**Band gaps of crystals that contain oxygen**

We ran PBEsol in FLEUR on 13 crystals that contain oxygen. What came out is the band gaps you see in the table. The structures weren't relaxed with the same method. That was done beforehand with PBE. The mean atomic mass isn't a calculated result. It follows straight from the formula. Measured band gaps are usually larger than those from PBEsol. Keep this in mind: some of these crystals exist only on paper. Calculations of this kind do not show which ones can be made.

```
crystal            band gap (eV)  mean atomic mass (u)
Y3GaO6 (R3)                 3.97                  43.2
ZrHfO4 (R-3m)               3.34                  55.6
Ba2Br2O (Cmmm)              2.98                  90.1
LaTaPb2O6 (R3)              2.37                  83.0
HfTi3O8 (P2/m)              1.93                  37.5
ZrTi2SnO8 (Imm2)            1.73                  36.1
BaSn2PbO6 (Pmm2)            0.65                  67.8
Cd2GeSnO6 (R3)              0.53                  51.2
CdCuSn2O6 (R3)              0.00                  50.9
Ba2LaAg3O7 (Pmmm)           0.00                  65.3
EuO (rock salt)             0.00                  84.0
NiCu5O8 (R-3m)              0.00                  36.0
TiMoPb2O6 (Fm-3m)           0.00                  65.4
```

Compare the band gap with the mean atomic mass. There's no clear pattern in this table.